## Elastic constant C12 and volume per atom across crystals of three elements

Let's look at 11 crystals of three elements. We use MACE with MACE-MPA-0 to calculate their elastic constant C12 and volume per atom, and the table sums them up. The formula alone fixes the mean atomic mass, so that column needs no calculation.

| crystal | structure | mean atomic mass (u) | C12 (GPa) | volume per atom (Å³) |
|---|---|---|---|---|
| LiZnN | half-Heusler | 29 | 52.85 | 9.84 |
| GaAlN2 | P-4m2 | 31 | 36.15 | 11.15 |
| TaW5N6 | P3m1 | 99 | 191.86 | 11.92 |
| MnGaFe | P6_3/mmc | 60 | 111.10 | 12.77 |
| CoIrRu2 | P3m1 | 113 | 205.96 | 13.41 |
| Cu2PtRh | I-4m2 | 106 | 156.23 | 13.53 |
| Co2SeS | P-6m2 | 57 | 85.38 | 13.76 |
| GaPd4Ge | P-6m2 | 95 | 196.83 | 15.24 |
| Hf4CN | I-4m2 | 123 | 117.01 | 15.89 |
| Pd4GeSn | P-6m2 | 103 | 175.35 | 16.42 |
| Mg4SiPb | R3m | 55 | 31.77 | 24.15 |

The elastic constant C12 runs from 31.77 GPa for Mg4SiPb up to 205.96 GPa for CoIrRu2. The table shows a clear tendency. Crystals whose elastic constant C12 is higher mostly have a mean atomic mass that is higher too. Not every pair follows it. GaPd4Ge has an elastic constant C12 of 196.83 GPa and Hf4CN one of 117.01 GPa, but the mean atomic mass of GaPd4Ge is 95 u, which is lower than the 123 u of Hf4CN.